## Computed effective hole mass and band gap of crystals that contain titanium

The values of effective hole mass and band gap in the table come from LDA calculations in SIESTA on 12 crystals that contain titanium. The crystal structures stem from an earlier r2SCAN relaxation.

<table>
<tr><th>crystal</th><th>structure</th><th>hole mass (mₑ)</th><th>band gap (eV)</th></tr>
<tr><td>Ti3SnPb2O9</td><td>P4/mmm</td><td>0.43</td><td>1.299</td></tr>
<tr><td>ZrTiPb2O6</td><td>P4mm</td><td>0.53</td><td>1.691</td></tr>
<tr><td>TiSiC2</td><td>P6_3mc</td><td>0.54</td><td>0.956</td></tr>
<tr><td>TiSnPb2O6</td><td>Fm-3m</td><td>0.78</td><td>2.537</td></tr>
<tr><td>Ti4NiPt3Ge4</td><td>R3m</td><td>0.79</td><td>0.820</td></tr>
<tr><td>TiSiO4</td><td>P-3m1</td><td>1.08</td><td>3.181</td></tr>
<tr><td>TiO2</td><td>Pbca</td><td>1.45</td><td>2.178</td></tr>
<tr><td>TiSiO4</td><td>I4_1md</td><td>1.54</td><td>1.400</td></tr>
<tr><td>Zr3TiO8</td><td>Pmm2</td><td>1.59</td><td>2.618</td></tr>
<tr><td>Mg2TiSiO6</td><td>R3</td><td>1.60</td><td>3.376</td></tr>
<tr><td>ZrHfTi2O8</td><td>P2</td><td>1.68</td><td>2.657</td></tr>
<tr><td>Y2Ti2O7</td><td>C2/m</td><td>1.75</td><td>3.816</td></tr>
</table>

Y2Ti2O7 shows the largest effective hole mass in the table (1.75 mₑ), while Ti3SnPb2O9 shows the smallest (0.43 mₑ). Crystals with a larger effective hole mass mostly have a larger band gap as well.

Ti4NiPt3Ge4 and ZrTiPb2O6 run against this tendency: Ti4NiPt3Ge4 has the larger effective hole mass of the two (0.79 mₑ against 0.53 mₑ), yet its band gap, 0.820 eV, is smaller than that of ZrTiPb2O6, 1.691 eV. TiSiO4 (I4_1md) and TiSnPb2O6 likewise break the pattern. TiSiO4 (I4_1md) shows the larger effective hole mass, 1.54 mₑ compared with 0.78 mₑ, but its band gap is smaller, at 1.400 eV compared with 2.537 eV for TiSnPb2O6. Compare TiSnPb2O6 and Ti4NiPt3Ge4: the effective hole mass is almost equal (0.78 mₑ, 0.79 mₑ), whereas the band gap differs clearly (2.537 eV, 0.820 eV).